**Crystals that contain tin: Poisson's ratio, transverse speed of sound and bulk modulus**

With PET-OMAD-S in UPET, the Poisson's ratio, transverse speed of sound and bulk modulus were calculated for 12 crystals that contain tin. The table collects the results. No calculation is needed for the mean atomic mass, which follows from the formula alone.

\begin{tabular}{lrrrrr}
\hline
crystal & structure & mean atomic mass (u) & Poisson's ratio & transverse speed of sound (km/s) & bulk modulus (GPa) \\
\hline
SiSn2C5 & R3m & 40.7 & 0.36 & 2.847 & 149 \\
HfSnS4 & C2/c & 70.9 & 0.28 & 1.957 & 38 \\
Cd3SnTe2Se2 & C2/m & 108.6 & 0.30 & 1.839 & 53 \\
In2CdSnAs3P & Cc & 89.6 & 0.30 & 2.143 & 55 \\
Zn2Sn2SbP3 & C2 & 72.9 & 0.29 & 2.494 & 62 \\
Sn5Pb5Te4S6 & Cm & 116.6 & 0.30 & 1.574 & 38 \\
Zn2SnPbSb2As2 & Ama2 & 106.3 & 0.32 & 1.796 & 48 \\
HgSn2Pb3Te6 & C2/m & 152.1 & 0.32 & 1.509 & 44 \\
InAg9AuSn & P4mm & 116.8 & 0.38 & 1.608 & 105 \\
SnS2 & Fd-3m & 60.9 & 0.21 & 2.577 & 41 \\
SiSn & rock salt & 73.4 & 0.33 & 2.253 & 73 \\
HfSn3O8 & Immm & 55.2 & 0.34 & 3.022 & 191 \\
\hline
\end{tabular}

- Crystals with a higher bulk modulus mostly have a higher Poisson's ratio as well, though the rule does not hold for every pair.
- One exception is Zn2Sn2SbP3: its bulk modulus is higher than that of HgSn2Pb3Te6 (62 GPa against 44 GPa), yet its Poisson's ratio is lower, at 0.29 against 0.32.
- With a bulk modulus of 55 GPa against 48 GPa for Zn2SnPbSb2As2, In2CdSnAs3P has the higher bulk modulus of the two. Here too the tendency fails, since the Poisson's ratio of In2CdSnAs3P (0.30) is lower than that of Zn2SnPbSb2As2 (0.32).
- Of all entries, InAg9AuSn has the highest Poisson's ratio (0.38) and SnS2 the lowest (0.21).
- Of the entries, 3 contain sulfur. Their mean Poisson's ratio is 0.26, while the remaining crystals average 0.33.